Calculated substitution energy, change in volume per atom, density of states near the Fermi level and distance to the site's neighbours for point defects in crystals that contain molybdenum

The following table gives calculated values of substitution energy, change in volume per atom, density of states near the Fermi level and distance to the site's neighbours for 18 point defects in crystals that contain molybdenum. All calculations used r2SCAN and were run in the unnamed plane-wave code.

```
crystal,crystal structure,defect,substitution energy (eV),change in volume (%),DOS within 0.4 eV of the Fermi level (states/eV per atom),mean distance to neighbours (Å)
W3Mo2N5,Cm,"Ta-doped, cell of 30 atoms",-2.352,0.34,0.49,2.1770
WMoSi4C6,P3m1,"Bi-doped, cell of 48 atoms",4.921,2.45,0.32,2.2058
WMo3N4,Cm,"Sn-doped, cell of 32 atoms",4.150,1.73,0.35,2.2987
WMoN2,P3m1,"Cl-doped, cell of 32 atoms",4.584,2.98,0.42,2.3410
ReMoTe2S2,Imm2,"Nb-doped, cell of 24 atoms",-0.528,1.14,0.43,2.3801
TaMoCN,P3m1,"Bi-doped, cell of 32 atoms",7.227,2.39,0.29,2.4350
TaNbMo4P6,Cm,"As-doped, cell of 24 atoms",0.857,0.94,0.43,2.5447
W2Mo3Si3,Ibam,"Ge-doped, cell of 32 atoms",1.119,0.55,0.55,2.5933
Mo5Si3,I4/mcm,"Ge-doped, cell of 48 atoms",0.992,0.36,0.61,2.5940
VMo4Si2Ge,I4/mcm,"Zn-doped, cell of 32 atoms",-0.084,-0.21,0.58,2.6132
MoSi2,I4/mmm,"Al-doped, cell of 27 atoms",0.135,0.59,0.20,2.6389
RuMo,WC type,"W-doped, cell of 36 atoms",0.070,0.06,0.89,2.7398
Re3MoTe4S4,R3m,"Bi-doped, cell of 48 atoms",3.389,4.00,0.28,2.7772
Pt2WMo,Pmm2,"Mn-doped, cell of 32 atoms",-0.155,-0.18,0.57,2.7858
PtMo3,Pm-3n,"Au-doped, cell of 32 atoms",1.121,0.31,0.95,2.8052
Al2WMo5,P-4m2,"Mn-doped, cell of 32 atoms",0.805,-1.03,0.46,2.8468
Mo3Sn,Pm-3n,"Bi-doped, cell of 32 atoms",1.789,0.59,0.56,2.8838
TiNb2MoSi8,C222,"In-doped, cell of 24 atoms",1.521,2.81,0.35,2.8978
```

In general, the larger the change in volume per atom, the lower the density of states near the Fermi level, although the trend is not strict. An exception: Cl-doped WMoN2 has a larger change in volume per atom than Al-doped MoSi2 (2.98 % and 0.59 %), but the density of states near the Fermi level of Cl-doped WMoN2, 0.42 states/eV per atom, is higher than that of Al-doped MoSi2, 0.20 states/eV per atom. The change in volume per atom is largest for Bi-doped Re3MoTe4S4 and smallest for Mn-doped Al2WMo5, at 4.00 % and -1.03 % respectively. The defects are neutral, and their energies refer to atoms exchanged with the pure elements.